We worked through 6 point defects in crystals that contain tungsten in MACE 0.3.16, computing the defect formation energy and maximum shift of a host atom of each with MACE-MPA-0, and the results went into the table below.

| crystal | crystal structure | defect | defect formation energy (eV) | max. shift of a host atom (Å) |
|---|---|---|---|---|
| Ti2WSi6 | C222 | Ti-on-W antisite, cell of 36 atoms | −0.52 | 0.021 |
| NbWCN | Pmm2 | C vacancy, cell of 31 atoms | 1.21 | 0.048 |
| TaNbW2C4 | P3m1 | C vacancy (next to 3 Nb and 3 W), cell of 31 atoms | 0.28 | 0.081 |
| NbAl6W | C2/m | C interstitial, cell of 25 atoms | 1.77 | 0.155 |
| TiAl6W | C2/m | Al vacancy (next to 8 Al, 3 Ti and 1 W), cell of 23 atoms | 1.94 | 0.158 |
| TaW2MoSi8 | P2/m | B interstitial, cell of 25 atoms | 1.52 | 0.248 |

- On the whole, maximum shift of a host atom and defect formation energy moved together here. Where the maximum shift of a host atom was larger, the defect formation energy was mostly higher.
- One exception was the C vacancy in TaNbW2C4 against the C vacancy in NbWCN. The C vacancy in TaNbW2C4 had the larger maximum shift of a host atom (0.081 Å against 0.048 Å), yet its defect formation energy was lower, 0.28 eV against 1.21 eV.
- Looking down the maximum shift of a host atom column, the B interstitial in TaW2MoSi8 came out on top with 0.248 Å, while the Ti-on-W antisite in Ti2WSi6 was at the other end with 0.021 Å.

For the defects, we used neutral charge states and energies relative to the pure elements, with which atoms were exchanged.